### Data on crystals of space group P3m1: densities of states near the Fermi level

For 13 crystals of space group P3m1, the densities of states near the Fermi level were calculated with r2SCAN+rVV10 using VASP, and the results are given below. All calculations use crystal structures relaxed previously with rev-vdW-DF2. No calculation is needed for the mean atomic mass, which follows from the formula.

```
crystal     DOS within 0.2 eV of the Fermi level (states/eV per atom)  mean atomic mass (u)
InB3P2N2                                                         0.17                 29.65
Si3Ge2PbC2                                                       0.16                 57.59
GeSn2C3                                                          0.23                 57.68
Ti2PtSe4S2                                                       0.19                 74.54
GePb2C3                                                          0.28                 87.18
PtSiSnC                                                          0.26                 88.47
SiSnPbC                                                          0.28                 91.50
NbWTeSe3                                                         0.50                106.88
Sn2Te3S                                                          0.48                108.71
SiPb4C3                                                          0.29                111.61
SnPbSe3                                                          0.22                112.56
MoSnTe3Se                                                        0.35                112.74
PtTeS                                                            0.35                118.25
```

Of all entries, NbWTeSe3 has the highest density of states near the Fermi level (0.50 states/eV per atom) and Si3Ge2PbC2 the lowest (0.16 states/eV per atom). The mean atomic mass and the density of states near the Fermi level tend to rise together: a higher mean atomic mass usually goes with a higher density of states near the Fermi level. SnPbSe3 departs from this pattern relative to GePb2C3. Its mean atomic mass is higher, 112.56 u against 87.18 u, while its density of states near the Fermi level is lower, 0.22 states/eV per atom against 0.28 states/eV per atom. The same holds for MoSnTe3Se and NbWTeSe3: although the mean atomic mass of MoSnTe3Se is higher, at 112.74 u against 106.88 u for NbWTeSe3, the density of states near the Fermi level of MoSnTe3Se is lower, at 0.35 states/eV per atom against 0.50 states/eV per atom. Averaged over the 4 crystals that contain tellurium, the density of states near the Fermi level is 0.42 states/eV per atom. For the rest it is 0.23 states/eV per atom.